**Computed formation energy, elastic constant C13 and elastic constant C12 for crystals that contain zinc**

The table lists the formation energy, elastic constant C13 and elastic constant C12 of 11 crystals that contain zinc, calculated with SevenNet-0 in SevenNet.

| crystal | formation energy (eV/atom) | C13 (GPa) | C12 (GPa) |
|---|---|---|---|
| ZnAl3FeNi3 (P4mm) | -0.5025 | 156 | 163.34 |
| Zn6SeSO4 (P-3m1) | -0.9366 | 107 | 146.79 |
| ZnSiN2 (R3m) | -0.5417 | 105 | 115.36 |
| ScZn2Ge (P4/mmm) | -0.4502 | 73 | 90.36 |
| Mg2Zn5CdO8 (R3m) | -1.6875 | 81 | 89.46 |
| ZnPtSi2 (P-3m1) | -0.2786 | 53 | 71.64 |
| ZnAgAsO4 (I-4) | -1.1062 | 37 | 48.61 |
| Zn3TeS2 (R3) | -0.6420 | 39 | 47.14 |
| Zn2TeSe (P4/mmm) | -0.2850 | 46 | 42.46 |
| ZnAlPb (P4mm) | 0.1522 | 40 | 35.57 |
| MgZnCd3Te5 (R3m) | -0.5632 | 26 | 28.35 |

The formation energy was highest for ZnAlPb, with 0.1522 eV/atom, and lowest for Mg2Zn5CdO8, with -1.6875 eV/atom. Sorting by the formation energy did not bring the elastic constant C12 into any clear order here. For the 3 entries that contain oxygen, the mean formation energy came to -1.2434 eV/atom. For the others it came to -0.3889 eV/atom.